# Lattice parameter a, Fermi velocity and density of crystals with the Heusler structure

The table lists the lattice parameter a, Fermi velocity and density of 8 crystals with the Heusler structure, calculated with PBE in GPAW.

| crystal | a (Å) | mean Fermi velocity (×10⁵ m/s) | density (g/cm³) |
|---|---|---|---|
| TiAl2Ni | 6.102 | 2.167 | 4.7 |
| Li2MgTl | 6.768 | 10.089 | 5.2 |
| MnCo2Si | 5.641 | 4.998 | 7.4 |
| MgCdAg2 | 6.704 | 13.575 | 7.8 |
| LiAgPd2 | 6.289 | 3.638 | 8.7 |
| GaNi2Ru | 5.859 | 1.621 | 9.5 |
| Cu2AuSn | 6.402 | 10.618 | 11.2 |
| Mn2WSn | 6.094 | 2.827 | 12.1 |

- Density ranges from 4.7 g/cm³ for TiAl2Ni to 12.1 g/cm³ for Mn2WSn.
- Knowing the lattice parameter a of a crystal in this table says little about its density.
- Compare TiAl2Ni and Mn2WSn: lattice parameter a 6.102 Å and 6.094 Å, density 4.7 g/cm³ and 12.1 g/cm³. Similar in one, clearly apart in the other.